This data set holds 16 crystals of three elements with their minimum direct gap and formation energy, all calculated with PBEsol using VASP 6.6.1.

| crystal | minimum direct gap (eV) | formation energy (eV/atom) |
|---|---|---|
| Zr3SiO8 (P-43m) | 3.98 | −3.3774 |
| Hf2SnO6 (Immm) | 1.99 | −2.9081 |
| TaInO4 (Cmmm) | 2.44 | −2.3958 |
| Na2TiO3 (Immm) | 1.83 | −2.3796 |
| TaAgO3 (cubic perovskite) | 2.15 | −2.0166 |
| MnZnO3 (R-3) | 1.49 | −1.6755 |
| Zn2Sn3O8 (C2/m) | 1.38 | −1.5980 |
| Ge3PbO8 (Cmmm) | 0.27 | −1.4974 |
| Y3Ga4N7 (C2/m) | 1.73 | −0.8419 |
| MgHg2S3 (Imm2) | 0.54 | −0.5810 |
| GaInS3 (C2/m) | 0.29 | −0.5212 |
| Zn5CdTe6 (P31m) | 1.10 | −0.3882 |
| Pb5TeSe4 (I-4m2) | 0.43 | −0.2386 |
| In3BN4 (Pm) | 0.19 | −0.0036 |
| Si2Ge3Sn (C222) | 0.28 | 0.0542 |
| YIn3C3 (P6_3/mmc) | 0.41 | 0.4667 |

Of all entries, YIn3C3 had the highest formation energy, at 0.4667 eV/atom, and Zr3SiO8 the lowest, at −3.3774 eV/atom. In most pairs of crystals, the one with the higher formation energy had the smaller minimum direct gap. Zn5CdTe6 and Ge3PbO8 did not fit this. The formation energy of Zn5CdTe6 was higher (−0.3882 eV/atom against −1.4974 eV/atom), but its minimum direct gap, 1.10 eV, was larger than the 0.27 eV of Ge3PbO8. Averaged over the 8 crystals that contain oxygen, the formation energy was −2.2311 eV/atom. For the remaining crystals the mean was −0.2567 eV/atom.